For 13 point defects in crystals that contain silicon, we calculated the distance to the site's neighbours and change in volume per atom with PBE, using VASP, and the results are collected in the table below.

```
crystal     crystal structure                                                              defect  mean distance to neighbours (Å)  change in volume (%)
SiC                       R3m                                                            12.5% In                             2.19                  6.16
HfSi2SnO8               I-4m2                                                            12.5% In                             1.99                  3.44
CoNi2Si6                 Immm                                                            16.7% Ge                             2.40                  3.28
Si3C                    P-4m2                                           B-doped, cell of 32 atoms                             2.06                  0.78
Cd4SiSnO8               F-43m                                                            12.5% In                             2.26                  0.50
ZrSi2Ge3N8               Imm2                                          Ga-doped, cell of 28 atoms                             2.07                  0.50
PdSi                     Pnma                                                            6.25% Ga                             2.65                  0.39
ZnSiN2                    R3m  Cu-doped, −1% biaxial strain in the (0001) plane, cell of 28 atoms                             1.99                  0.12
ZnIr2Si2                P-3m1                                                            8.33% Ge                             2.53                 -0.10
Si2PbN4                 I-42d                                          Sb-doped, cell of 28 atoms                             2.01                 -0.27
RuSi                    P2_13                                          Ni-doped, cell of 32 atoms                             2.67                 -0.88
LaPt2SiGe              P4/nmm                                                              25% Ir                             2.56                 -1.59
Si2Ge2SnC                P3m1                                                              25% Ga                             2.01                 -2.71
```

Across these crystals, knowing the distance to the site's neighbours says little about the change in volume per atom. HfSi2SnO8 with 12.5% In and Si2Ge2SnC with 25% Ga have nearly the same distance to the site's neighbours (1.99 Å and 2.01 Å), but their change in volume per atom differs clearly, at 3.44 % and -2.71 %.